The lattice parameter c, volume per atom and formation energy of 18 crystals of space group Pbcm that contain oxygen appear in the table that follows. They come from calculations with PBE+U, carried out in VASP. We should add that the mean atomic mass comes from the formula of each crystal rather than from the calculations.

```
crystal   mean atomic mass (u)  c (Å)  volume per atom (Å³)  formation energy (eV/atom)
KYMnO4                    35.3   5.37                 13.29                      -2.616
GdZrAgO4                  60.0   5.64                 15.54                      -3.089
RbLaCrO4                  48.6   5.56                 14.85                      -2.665
YMnAgO4                   45.1   5.23                 12.57                      -2.190
VTlO3                     60.7   5.83                 18.12                      -2.015
RbTbVO4                   51.3   5.54                 14.47                      -2.940
NaYCrO4                   32.6   5.28                 12.35                      -2.707
NaYVO4                    32.4   5.37                 12.57                      -2.961
NaGdTiO4                  41.7   5.31                 13.03                      -3.352
KNdVO4                    42.6   5.51                 14.18                      -2.923
CsYCrO4                   48.3   5.52                 15.57                      -2.662
KYCrO4                    34.9   5.41                 13.43                      -2.718
NaLuVO4                   44.7   5.35                 12.25                      -2.980
KYVO4                     34.7   5.48                 13.70                      -2.974
NaYMnO4                   33.0   5.24                 12.22                      -2.608
KLaVO4                    41.8   5.55                 14.43                      -2.955
NaGdVO4                   42.2   5.38                 12.80                      -2.916
LuMnAgO4                  57.4   5.41                 13.01                      -2.236
```

As a general tendency, where the lattice parameter c is larger, the volume per atom is larger too. Compare NaYVO4 with NaGdTiO4. The lattice parameter c of NaYVO4 is larger (5.37 Å against 5.31 Å), while its volume per atom is smaller (12.57 Å³ against 13.03 Å³). It should be borne in mind that such calculations cannot tell us whether every one of these crystals can be made. Some exist only on paper.